**Table of volume per atom and band gap for crystals of space group R-3m that contain sulfur**

Listed here are 15 crystals of space group R-3m that contain sulfur with their volume per atom and band gap. The values come from calculations with r2SCAN, run in GPAW.

| crystal | volume per atom (Å³) | band gap (eV) |
|---|---|---|
| Rb4TeS | 45.379 | 2.2 |
| In2TeS | 25.990 | 0.0 |
| TlSbS2 | 25.836 | 0.3 |
| Cd2TeS | 23.987 | 0.0 |
| NaBiS2 | 23.927 | 1.8 |
| Ag4TeS | 22.366 | 0.0 |
| NaLuS2 | 21.620 | 2.7 |
| LiBiS2 | 21.592 | 1.7 |
| Cd2SeS | 21.544 | 0.2 |
| Ge2SeS | 20.719 | 0.0 |
| KCrS2 | 20.380 | 1.8 |
| MgCdS2 | 18.992 | 2.0 |
| LiScS2 | 17.989 | 1.9 |
| NaCrS2 | 17.881 | 1.8 |
| Ni3Pb2S2 | 17.732 | 0.0 |

In this set, the volume per atom does not follow the band gap in any recognizable way. Among the 4 crystals that contain tellurium, the volume per atom averages 29.430 Å³. The remaining crystals average 20.747 Å³. Of the crystals listed, Rb4TeS has the largest volume per atom, 45.379 Å³, and Ni3Pb2S2 the smallest, 17.732 Å³.